# Values of mean nearest-neighbour distance, layer spacing and energy above the bulk in sheets that contain platinum

The table lists the mean nearest-neighbour distance, layer spacing and energy above the bulk of 6 sheets that contain platinum, calculated with SevenNet-l3i5+D3(BJ) in SevenNet 0.13.0.

```
crystal     mean nearest-neighbour distance (Å)  layer spacing (Å)  energy above the bulk (J/m²)
PtSn2Se5S                                2.5323               5.74                           0.4
PtSn2Se2S4                               2.5160               5.51                           0.4
PtSnS4                                   2.4436               5.31                           0.4
PtSnTeSeS2                               2.5416               5.81                           0.5
PtSnSe2S2                                2.4873               5.49                           0.5
PtO2                                     2.0505               4.10                           0.7
```

Every crystal holds the same position whether the table is sorted by layer spacing or by mean nearest-neighbour distance. Among the crystals listed, PtSnTeSeS2 has the largest layer spacing, at 5.81 Å, and PtO2 the smallest layer spacing, at 4.10 Å.